Calculated surface energy, electron affinity and minimum direct gap of films with (100) faces that contain oxygen

Calculations with PBE in Quantum ESPRESSO give the surface energy, electron affinity and minimum direct gap for each of the 12 films with (100) faces that contain oxygen in the table.

| crystal | crystal structure | film | surface energy (J/m²) | electron affinity (eV) | minimum direct gap (eV) |
|---|---|---|---|---|---|
| CaLaAlO4(100) | I4mm | 3.7 Å | 0.97 | 1.60 | 3.21 |
| SrZrO3(100) | Pnma | 5.9 Å | 0.96 | 1.78 | 3.30 |
| Mg2ZnO3(100) | C2/m | 6.4 Å | 0.74 | 2.86 | 2.41 |
| Sr2ZrTiO6(100) | I4/m | 8.5 Å | 0.97 | 3.07 | 2.88 |
| SiO2(100) | P4_2/mnm | 10.6 Å | 1.01 | 4.02 | 4.59 |
| AlNO4(100) | I-4 | 6.9 Å | −0.62 | 4.57 | 2.35 |
| SrSnO3(100) | Pnma | 8.7 Å | 1.07 | 4.64 | 1.36 |
| AlGaWO6(100) | P-42_1m | 4.6 Å | 0.88 | 5.16 | 2.50 |
| ZnSnO3(100) | C2/m | 6.3 Å | 0.55 | 5.59 | 0.63 |
| SnO2(100) | I4/m | 5.4 Å | 0.84 | 6.70 | 0.47 |
| ZrGeO4(100) | Cmmm | 9.9 Å | 0.81 | 6.92 | 0.60 |
| GeSnO4(100) | Cmmm | 6.5 Å | 0.79 | 7.03 | 1.08 |

Of the crystals in the table, SiO2(100) has the largest minimum direct gap (4.59 eV) and SnO2(100) has the smallest minimum direct gap (0.47 eV). Crystals with a larger electron affinity tend to have a smaller minimum direct gap, though not without exception. An exception can be seen in SiO2(100) and CaLaAlO4(100). With an electron affinity of 4.02 eV against 1.60 eV, SiO2(100) has the larger electron affinity, and still its minimum direct gap is larger: 4.59 eV against 3.21 eV for CaLaAlO4(100).